The table lists the heat capacity at 300 K, formation energy and longitudinal speed of sound of 15 crystals of four elements. All values were calculated with PET-OMAD-S in UPET.

```json
[
  {"crystal": "Ca2MgCd3Sb4", "structure": "Cm", "isobaric heat capacity at 300 K (J/(K·mol of atoms))": 24.7, "formation energy (eV/atom)": -0.5349, "longitudinal speed of sound (km/s)": 3.6},
  {"crystal": "Mg4Cu4SnSb3", "structure": "P-43m", "isobaric heat capacity at 300 K (J/(K·mol of atoms))": 24.3, "formation energy (eV/atom)": -0.2704, "longitudinal speed of sound (km/s)": 4.5},
  {"crystal": "SrCaMg4Sb4", "structure": "C2/m", "isobaric heat capacity at 300 K (J/(K·mol of atoms))": 24.2, "formation energy (eV/atom)": -0.7499, "longitudinal speed of sound (km/s)": 4.3},
  {"crystal": "YSc3Pt4Sb4", "structure": "P-43m", "isobaric heat capacity at 300 K (J/(K·mol of atoms))": 24.1, "formation energy (eV/atom)": -1.1893, "longitudinal speed of sound (km/s)": 4.5},
  {"crystal": "Sr5CaBi2N2", "structure": "I4/mmm", "isobaric heat capacity at 300 K (J/(K·mol of atoms))": 23.8, "formation energy (eV/atom)": -0.9815, "longitudinal speed of sound (km/s)": 4.3},
  {"crystal": "K4Li4Se3S", "structure": "I4mm", "isobaric heat capacity at 300 K (J/(K·mol of atoms))": 23.8, "formation energy (eV/atom)": -1.2303, "longitudinal speed of sound (km/s)": 4.1},
  {"crystal": "Li4ZnCd3As4", "structure": "P-43m", "isobaric heat capacity at 300 K (J/(K·mol of atoms))": 23.6, "formation energy (eV/atom)": -0.4734, "longitudinal speed of sound (km/s)": 4.3},
  {"crystal": "Na2LiY3S6", "structure": "C2/m", "isobaric heat capacity at 300 K (J/(K·mol of atoms))": 23.6, "formation energy (eV/atom)": -1.9001, "longitudinal speed of sound (km/s)": 5.0},
  {"crystal": "Zn2CdTeS2", "structure": "P3m1", "isobaric heat capacity at 300 K (J/(K·mol of atoms))": 23.4, "formation energy (eV/atom)": -0.5708, "longitudinal speed of sound (km/s)": 4.2},
  {"crystal": "BeCd2Te2S", "structure": "I-4m2", "isobaric heat capacity at 300 K (J/(K·mol of atoms))": 23.1, "formation energy (eV/atom)": -0.4157, "longitudinal speed of sound (km/s)": 3.8},
  {"crystal": "LaYRu4Si4", "structure": "Cmmm", "isobaric heat capacity at 300 K (J/(K·mol of atoms))": 22.3, "formation energy (eV/atom)": -0.8950, "longitudinal speed of sound (km/s)": 5.6},
  {"crystal": "CaGaGeH", "structure": "P3m1", "isobaric heat capacity at 300 K (J/(K·mol of atoms))": 20.3, "formation energy (eV/atom)": -0.4878, "longitudinal speed of sound (km/s)": 4.7},
  {"crystal": "Zr2HfCN2", "structure": "I4/mmm", "isobaric heat capacity at 300 K (J/(K·mol of atoms))": 19.5, "formation energy (eV/atom)": -1.6862, "longitudinal speed of sound (km/s)": 6.8},
  {"crystal": "ZrHf2C2N", "structure": "I4mm", "isobaric heat capacity at 300 K (J/(K·mol of atoms))": 19.3, "formation energy (eV/atom)": -1.3610, "longitudinal speed of sound (km/s)": 6.4},
  {"crystal": "TiTaNbC3", "structure": "I4mm", "isobaric heat capacity at 300 K (J/(K·mol of atoms))": 18.2, "formation energy (eV/atom)": -0.7971, "longitudinal speed of sound (km/s)": 7.3}
]
```

The heat capacity at 300 K spans from 18.2 J/(K·mol of atoms) for TiTaNbC3 to 24.7 J/(K·mol of atoms) for Ca2MgCd3Sb4. In most cases, where the longitudinal speed of sound is higher, the heat capacity at 300 K is lower.

Not all pairs follow the trend. Mg4Cu4SnSb3 has a higher longitudinal speed of sound than BeCd2Te2S (4.5 km/s vs. 3.8 km/s). Its heat capacity at 300 K is higher, though: 24.3 J/(K·mol of atoms) vs. 23.1 J/(K·mol of atoms). Likewise, YSc3Pt4Sb4 does not follow the tendency when set against Zn2CdTeS2. Its longitudinal speed of sound is 4.5 km/s, while Zn2CdTeS2 has 4.2 km/s. So YSc3Pt4Sb4 has the higher longitudinal speed of sound. Its heat capacity at 300 K of 24.1 J/(K·mol of atoms) is still higher than the 23.4 J/(K·mol of atoms) of Zn2CdTeS2. Mean heat capacity at 300 K: 19.0 J/(K·mol of atoms) for the 3 crystals that contain carbon, 23.4 J/(K·mol of atoms) for the others.